Below are the band gap, ionisation energy and electron affinity of 11 single layers. The calculations used PBEsol as implemented in SIESTA. The geometries used here come from earlier relaxations with PBE.

| crystal | band gap (eV) | ionisation energy (eV) | electron affinity (eV) |
|---|---|---|---|
| PtSnS4 | 1.2 | 6.13 | 4.912 |
| Si5GeP6 | 1.8 | 5.69 | 3.894 |
| ZrSnS4 | 0.2 | 6.54 | 6.357 |
| Si2GeP3 | 1.7 | 5.66 | 3.920 |
| Sc4Te3Se3 | 0.7 | 5.61 | 4.899 |
| GeP | 1.6 | 5.56 | 3.947 |
| SiGe5P6 | 1.5 | 5.62 | 4.074 |
| Zr2Se3S | 0.5 | 5.78 | 5.266 |
| Sc4Se3S3 | 1.5 | 6.58 | 5.042 |
| SiP | 1.8 | 5.67 | 3.864 |
| Sn2Se3S | 0.8 | 6.13 | 5.347 |

There is a tendency for the electron affinity to be smaller when the band gap is larger. The tendency does not hold for Sc4Se3S3 and Sc4Te3Se3. Although Sc4Se3S3 has a larger band gap (1.5 eV against 0.7 eV), its electron affinity of 5.042 eV is larger than the 4.899 eV of Sc4Te3Se3.

Of all entries, ZrSnS4 has the largest electron affinity (6.357 eV) and SiP the smallest electron affinity (3.864 eV). Averaged over the 5 crystals that contain phosphorus, the electron affinity is 3.940 eV. For the rest it is 5.304 eV.